**Crystals of space group P-3m1 that contain silicon and their calculated formation energies**

This table gives the formation energies of 11 crystals of space group P-3m1 that contain silicon as calculated with PBEsol in Quantum ESPRESSO. The mean atomic mass is given for reference and is obtained from the formula alone.

```
crystal      formation energy (eV/atom)  mean atomic mass (u)
CdCu2SiO4                        -0.870                  41.4
Al2Ru3Si                         -0.711                  64.2
Ba2CaSi6                         -0.413                  53.7
YTaBe2Si2                        -0.553                  57.3
Mn6Fe3Si2Ge                      -0.249                  52.2
Y3Si2I                           -0.905                  75.0
SiSn                              0.227                  73.4
Ni2IrSi6                         -0.474                  53.1
MgCu2SiO4                        -1.383                  30.4
Co2PdSi6                         -0.481                  43.6
Ni2RuSi6                         -0.425                  43.0
```

The formation energy spans from -1.383 eV/atom for MgCu2SiO4 to 0.227 eV/atom for SiSn. For this set of crystals, knowing the mean atomic mass says little about the formation energy. The calculations describe each crystal as given, but they do not tell whether all of them can be made. Some of them exist only on paper.